## Crystals of space group Imm2 that contain phosphorus: calculated density, minimum direct gap and mean nearest-neighbour distance

We compute the density, minimum direct gap and mean nearest-neighbour distance of 8 crystals of space group Imm2 that contain phosphorus with PBE+D4, using CP2K, and collect the results in the table below. The mean atomic mass does not come from the calculations but follows directly from the formula.

```json
[
  {"crystal": "In3AsP2", "density (g/cm³)": 5.0, "mean atomic mass (u)": 80.2, "minimum direct gap (eV)": 0.2, "mean nearest-neighbour distance (Å)": 2.5725},
  {"crystal": "Ga4PN3", "density (g/cm³)": 5.4, "mean atomic mass (u)": 44.0, "minimum direct gap (eV)": 0.3, "mean nearest-neighbour distance (Å)": 1.9728},
  {"crystal": "In5AsP4", "density (g/cm³)": 4.9, "mean atomic mass (u)": 77.3, "minimum direct gap (eV)": 0.3, "mean nearest-neighbour distance (Å)": 2.5670},
  {"crystal": "AlGa2As2P", "density (g/cm³)": 4.4, "mean atomic mass (u)": 57.9, "minimum direct gap (eV)": 1.1, "mean nearest-neighbour distance (Å)": 2.4146},
  {"crystal": "B4PN3", "density (g/cm³)": 2.3, "mean atomic mass (u)": 14.5, "minimum direct gap (eV)": 1.4, "mean nearest-neighbour distance (Å)": 1.5132},
  {"crystal": "Al3GaInP5", "density (g/cm³)": 3.3, "mean atomic mass (u)": 42.0, "minimum direct gap (eV)": 1.5, "mean nearest-neighbour distance (Å)": 2.3823},
  {"crystal": "Al3AsP2", "density (g/cm³)": 2.9, "mean atomic mass (u)": 36.3, "minimum direct gap (eV)": 1.6, "mean nearest-neighbour distance (Å)": 2.3756},
  {"crystal": "P3N5", "density (g/cm³)": 3.7, "mean atomic mass (u)": 20.4, "minimum direct gap (eV)": 3.1, "mean nearest-neighbour distance (Å)": 1.6730}
]
```

A higher mean atomic mass mostly goes with a larger mean nearest-neighbour distance in this set. Ga4PN3 and Al3GaInP5 illustrate a departure: the mean atomic mass is 44.0 u for Ga4PN3 and 42.0 u for Al3GaInP5, but the mean nearest-neighbour distance of Ga4PN3 (1.9728 Å) is smaller than that of Al3GaInP5 (2.3823 Å). The table spans mean nearest-neighbour distance values between 1.5132 Å, for B4PN3, and 2.5725 Å, for In3AsP2.